# Crystals that contain aluminium: mean nearest-neighbour distance and density

Calculations with SevenNet-l3i5 in SevenNet give the mean nearest-neighbour distance and density for the 9 crystals that contain aluminium in the table below. Unlike the other columns, the mean atomic mass needs no calculation of this kind, since the formula alone fixes it.

| crystal | structure | mean atomic mass (u) | mean nearest-neighbour distance (Å) | density (g/cm³) |
|---|---|---|---|---|
| AlGaAu | half-Heusler | 98 | 2.6550 | 8.46 |
| Al4NiPt2Ir | Pmm2 | 94 | 2.5617 | 11.14 |
| Al3GaIn2As6 | Cm | 69 | 2.5171 | 4.49 |
| YAlGe | Cmcm | 63 | 2.8166 | 5.07 |
| Al2SbAs | P-4m2 | 63 | 2.5716 | 3.82 |
| Rb6AlInO6 | Cm | 54 | 2.2940 | 4.07 |
| Al2Ga2AsP3 | Fmm2 | 45 | 2.3874 | 3.50 |
| BaCaAlRuO6 | F-43m | 40 | 2.1057 | 5.53 |
| AlGa3Cu4O8 | C2/m | 39 | 1.8996 | 5.80 |

In most of the table, the mean atomic mass grows with the mean nearest-neighbour distance, so that a larger mean nearest-neighbour distance tends to come with a higher mean atomic mass. YAlGe and Al4NiPt2Ir go against the tendency. Although the mean nearest-neighbour distance of YAlGe is larger (2.8166 Å versus 2.5617 Å), its mean atomic mass is lower than that of Al4NiPt2Ir (63 u versus 94 u).